Notes on crystals of space group Fm-3m that contain tin: band gap and lattice parameter a

The table below covers 8 crystals of space group Fm-3m that contain tin. Its columns give the band gap and lattice parameter a. None of these values was measured. They come from HSE06 calculations in VASP 6.6.1.

```
crystal,band gap (eV),a (Å)
Ca6SiSnO2,0.44,9.5448
Ba2ZrSnO6,5.96,8.3112
Ba2TiSnO6,4.57,8.0986
ScTaSn2O6,2.77,8.0981
Sr2TiSnO6,4.88,7.9573
Au3Sn,0.00,6.7447
Pd3Sn,0.00,6.3593
Cu3Sn,0.00,6.1386
```

Among the crystals that contain oxygen, 5 in all, the mean band gap is 3.72 eV. Among the others it is 0.00 eV. Compare the lattice parameter a with the band gap. On the whole, a larger lattice parameter a comes with a larger band gap. Compare Ca6SiSnO2 with Sr2TiSnO6. The lattice parameter a is 9.5448 Å for Ca6SiSnO2 and 7.9573 Å for Sr2TiSnO6. By the tendency, you would expect the opposite of what we find: the band gap of Ca6SiSnO2 is smaller, 0.44 eV against 4.88 eV.

These results say nothing about whether each crystal can be made. Some of them exist only on paper.